For 11 crystals of the CsCl type I calculated elastic constant C12, maximum zone-centre phonon frequency without LO shift and Debye temperature with r2SCAN. The runs were done in GPAW, and the results are in the table.

```
crystal  C12 (GPa)  max. phonon at Γ, no LO shift (cm⁻¹)  elastic Debye temperature (K)
YAg          54.45                                 121.4                          245.4
ScAg         72.96                                 164.5                          292.5
HfRu        110.33                                 169.7                          362.0
CoGe        134.16                                 182.1                          315.0
AlPd        151.25                                 238.3                          376.7
GaCo        180.02                                 244.2                          457.5
LiHg         29.92                                 261.4                          175.1
AlRh        157.32                                 286.4                          494.9
AlIr        204.14                                 294.0                          391.0
AlNi        152.96                                 310.9                          539.2
AlRu        159.48                                 323.1                          533.8
```

Elastic constant C12 ranges from 29.92 GPa for LiHg to 204.14 GPa for AlIr. Debye temperature tends to follow elastic constant C12: the entries with a higher elastic constant C12 mostly show a higher Debye temperature. AlIr goes against this: its elastic constant C12 is higher than that of AlNi (204.14 GPa against 152.96 GPa), yet its Debye temperature is lower (391.0 K against 539.2 K).